**Computed values for crystals of three elements: minimum direct gaps**

The table below gives the minimum direct gaps of 10 crystals of three elements, calculated with Hartree-Fock in VASP 6.6.1. All crystal structures were relaxed beforehand with r2SCAN. The mean atomic mass is not a calculated result but follows from the formula.

| crystal | minimum direct gap (eV) | mean atomic mass (u) |
|---|---|---|
| CuInS2 (I-42d) | 8.03 | 60.6 |
| ZrHfO4 (P-4m2) | 14.97 | 55.6 |
| Ge3Te2Se (P-3m1) | 4.10 | 92.0 |
| In3AsP2 (I-4m2) | 6.49 | 80.2 |
| MgZn3O4 (R-3m) | 12.73 | 35.6 |
| InCuSe2 (I-42d) | 7.18 | 84.1 |
| Ba2SO (Pmma) | 8.34 | 80.7 |
| Ga3AsP2 (I-4m2) | 7.76 | 57.7 |
| W3MoO12 (I4mm) | 9.09 | 52.5 |
| Hf3SnO8 (P2) | 14.52 | 65.2 |

Of the crystals listed, ZrHfO4 has the largest minimum direct gap (14.97 eV) and Ge3Te2Se the smallest minimum direct gap (4.10 eV). Where the minimum direct gap is larger, the mean atomic mass is generally lower. ZrHfO4 is an exception: its minimum direct gap is larger than that of MgZn3O4 (14.97 eV against 12.73 eV), yet its mean atomic mass is higher (55.6 u against 35.6 u). The mean minimum direct gap is 11.93 eV for the 5 crystals that contain oxygen and 6.71 eV for the remainder.